Computed degree of spin polarisation near the Fermi level, formation energy and mean nearest-neighbour distance in crystals of three elements

We calculated the degree of spin polarisation near the Fermi level, formation energy and mean nearest-neighbour distance of 15 crystals of three elements with r2SCAN in the unnamed code and give the results in the table.

| crystal | structure | degree of spin polarisation (%) | formation energy (eV/atom) | mean nearest-neighbour distance (Å) |
|---|---|---|---|---|
| NiAu2Pt | P-6m2 | 50.70 | 0.133 | 2.7061 |
| CoNiSe2 | R-3m | 64.56 | −0.038 | 2.2770 |
| Mn3Ge2Sn | P6/mmm | 22.35 | −0.077 | 2.5412 |
| V6AlSn | Pm-3 | 41.23 | −0.136 | 2.3781 |
| Mn2Ni3Ir3 | P4mm | 23.85 | −0.195 | 2.5511 |
| TmInCu2 | Heusler | 82.68 | −0.231 | 2.8417 |
| Mn3AlCo4 | Im-3m | 80.09 | −0.262 | 2.4554 |
| KErH2 | P-3m1 | 74.96 | −0.288 | 2.5379 |
| Pr3GaC | Pm-3m | 80.05 | −0.441 | 2.7252 |
| Th2CoAu3 | P-6m2 | 25.77 | −0.506 | 2.8605 |
| TiAl3Co4 | Im-3m | 93.68 | −0.541 | 2.4809 |
| DyNiSb | half-Heusler | 97.28 | −0.802 | 2.7388 |
| CuSiO3 | Imm2 | 99.65 | −1.875 | 1.8100 |
| CeTl3F6 | Fm-3m | 69.27 | −2.725 | 2.5293 |
| ScTiO3 | R-3c | 99.49 | −3.326 | 2.0148 |

As a tendency, the crystals with the higher degrees of spin polarisation near the Fermi level are those with the lower formation energies, with some exceptions. This does not hold for TmInCu2 against Th2CoAu3. With 82.68 % its degree of spin polarisation near the Fermi level is higher than the 25.77 % of Th2CoAu3, but its formation energy is higher: −0.231 eV/atom compared with −0.506 eV/atom. The same holds for NiAu2Pt against Mn2Ni3Ir3. With 50.70 %, the degree of spin polarisation near the Fermi level of NiAu2Pt is higher than that of Mn2Ni3Ir3 (23.85 %), and still the formation energy of NiAu2Pt, 0.133 eV/atom, is higher than that of Mn2Ni3Ir3, −0.195 eV/atom. The mean degree of spin polarisation near the Fermi level is 42.10 % for the 3 crystals that contain manganese and 73.28 % for those that do not.